**Density of states near the Fermi level, distance to the site's neighbours and change in volume per atom for point defects in crystals that contain carbon**

Below are the density of states near the Fermi level, distance to the site's neighbours and change in volume per atom of 12 point defects in crystals that contain carbon. These were computed, not measured. We used r2SCAN+rVV10 as run in VASP 6.6.1.

```
crystal      crystal structure                      defect  DOS within 0.4 eV of the Fermi level (states/eV per atom)  mean distance to neighbours (Å)  change in volume (%)
Ta4NbC5                   R-3m                       25% W                                                       0.34                            2.200                -1.370
Zr2HfCN2                 P-3m1   P-doped, cell of 24 atoms                                                       0.29                            2.448                 3.454
Hf2Nb2Mo2C5                 Cm                       25% W                                                       0.33                            2.170                -0.158
Nb2PC                 P6_3/mmc  Ta-doped, cell of 32 atoms                                                       0.33                            2.205                -0.062
VWCN                       R3m                     14.3% O                                                       0.48                            2.348                 0.177
Sr2Sc2As2C               P-6m2  Ba-doped, cell of 28 atoms                                                       0.23                            3.057                 0.817
Nb2W3C2N3                P-6m2   O-doped, cell of 40 atoms                                                       0.27                            2.256                -0.003
Hf2Ti2WC5                  R3m                       20% B                                                       0.28                            2.308                 2.123
ZrHf2CN                    R3m                       25% B                                                       0.48                            2.319                 1.250
Nb3VC2N2                  P3m1                    12.5% Cl                                                       0.40                            2.346                 2.375
Hf2SnC                P6_3/mmc                       25% Y                                                       0.32                            2.451                 6.184
Hf6C5N                    C2/m                    16.7% Zr                                                       0.13                            2.326                 0.847
```

Of all the crystals, Hf2SnC with 25% Y reached the largest change in volume per atom: 6.184 %. Ta4NbC5 with 25% W had the smallest change in volume per atom: -1.370 %. A larger change in volume per atom generally went with a larger distance to the site's neighbours. This was a tendency, not a strict rule. The tendency failed for Hf2Ti2WC5 with 20% B and VWCN with 14.3% O. Hf2Ti2WC5 with 20% B had a larger change in volume per atom (2.123 % against 0.177 %). But its distance to the site's neighbours of 2.308 Å was smaller than the 2.348 Å of VWCN with 14.3% O. Another case went against the trend. We compared Nb3VC2N2 with 12.5% Cl with Ba-doped Sr2Sc2As2C. The change in volume per atom was larger for Nb3VC2N2 with 12.5% Cl (2.375 % against 0.817 %). The distance to the site's neighbours of Nb3VC2N2 with 12.5% Cl was smaller than that of Ba-doped Sr2Sc2As2C, though (2.346 Å against 3.057 Å). Among the crystals that contain niobium, 5 in all, the change in volume per atom averaged 0.156 %. The remaining crystals averaged 2.122 %.